Substitution energy, change in volume per atom and distance to the site's neighbours of silver-doped crystals

Using UPET with PET-OMat-S, we computed the substitution energy, change in volume per atom and distance to the site's neighbours of 11 silver-doped crystals. The results are listed in the table.

```
crystal,crystal structure,defect,substitution energy (eV),change in volume (%),mean distance to neighbours (Å)
SiGe3O8,Cmmm,"Ag-doped, cell of 48 atoms",9.801,3.4,2.038
Mg2GeO4,spinel,"Ag-doped, cell of 56 atoms",6.530,1.5,2.239
CuPd,CsCl type,"Ag-doped, cell of 32 atoms",0.448,1.4,2.692
TaC,rock salt,"Ag-doped, cell of 54 atoms",5.179,0.7,2.344
GaPt5P,P4/mmm,"Ag-doped, cell of 28 atoms",1.671,0.7,2.862
Ni3Pt,Cu3Au type,"Ag-doped, cell of 32 atoms",1.069,0.4,2.605
Pt,fcc,"Ag-doped, cell of 27 atoms",0.123,0.3,2.813
Zr3Au,Pm-3n,"Ag-doped, cell of 32 atoms",1.312,0.2,3.109
SnO2,Pbcn,"Ag-doped, cell of 24 atoms",6.610,0.1,2.128
AuPd,R-3m,"Ag-doped, −0.5% biaxial strain in the (0001) plane, cell of 32 atoms",-0.045,0.0,2.840
ZnCdO2,P3m1,"Ag-doped, cell of 36 atoms",2.584,-0.3,2.267
```

I found that a larger distance to the site's neighbours usually went together with a lower substitution energy. Ag-doped GaPt5P and Ag-doped CuPd went against this. With 2.862 Å, Ag-doped GaPt5P had a larger distance to the site's neighbours than Ag-doped CuPd, which had 2.692 Å. Even so, the substitution energy of Ag-doped GaPt5P, 1.671 eV, was higher than that of Ag-doped CuPd, 0.448 eV. Ag-doped Zr3Au and Ag-doped Pt likewise went against the tendency. In our results Ag-doped Zr3Au showed the larger distance to the site's neighbours (3.109 Å versus 2.813 Å) together with a higher substitution energy (1.312 eV versus 0.123 eV). For Ag-doped Mg2GeO4 and Ag-doped ZnCdO2, the distance to the site's neighbours was nearly equal, 2.239 Å against 2.267 Å, yet the substitution energy differed clearly, 6.530 eV against 2.584 eV. The substitution energy ranged from −0.045 eV for Ag-doped AuPd to 9.801 eV for Ag-doped SiGe3O8. The defects were neutral, and their energies were taken for atoms exchanged with the pure elements.